For this table I ran VASP with HSE06 on 18 films with (11-20) faces and took their electron affinity, minimum direct gap and ionisation energy from the output. The atomic positions and cells were taken from a prior PBE relaxation.

```
crystal,crystal structure,film,electron affinity (eV),minimum direct gap (eV),ionisation energy (eV)
HfAl2PbO6(11-20),P-3m1,5.2 Å,2.38,3.1,5.500
B2PN(11-20),R3m,5.8 Å,3.78,2.1,5.861
Al2SbAs(11-20),R3m,8.5 Å,3.94,2.0,5.481
Cd3TeSeS(11-20),P3m1,8.8 Å,3.98,2.2,6.134
SnPbTeS(11-20),R3m,4.4 Å,3.27,1.9,5.104
Si2Sn(11-20),P-3m1,"8.3 Å, H-capped",3.27,1.9,5.127
In2SbAs(11-20),R3m,4.5 Å,3.46,2.1,5.348
ZnGeN2(11-20),R3m,6.4 Å,4.67,1.7,6.360
AlInAsP(11-20),R3m,10.3 Å,4.05,1.8,5.565
GaIn2Sb2As(11-20),P3m1,6.7 Å,4.25,1.2,5.127
KYS2(11-20),R-3m,4.1 Å,1.99,4.0,6.000
Al2CS(11-20),R3m,6.9 Å,3.41,2.0,5.321
HgCdSe2(11-20),P3m1,8.8 Å,4.39,1.8,6.222
NaBiS2(11-20),R-3m,6.1 Å,3.90,1.0,4.912
ScCuS2(11-20),P3m1,9.4 Å,3.44,2.2,5.585
GeSnTeSe(11-20),R3m,6.3 Å,4.08,1.3,4.997
InBPN(11-20),R3m,5.1 Å,4.73,0.9,5.376
LiMgH3(11-20),R3c,9.9 Å,2.08,4.5,6.100
```

As far as I can see, minimum direct gap tends to drop as electron affinity rises in this set. Compare Cd3TeSeS(11-20) with SnPbTeS(11-20). The electron affinity of Cd3TeSeS(11-20) is 3.98 eV, that of SnPbTeS(11-20) 3.27 eV, but the minimum direct gap of Cd3TeSeS(11-20), 2.2 eV, is larger than that of SnPbTeS(11-20), 1.9 eV. I get the largest minimum direct gap for LiMgH3(11-20) (4.5 eV) and the smallest minimum direct gap for InBPN(11-20) (0.9 eV).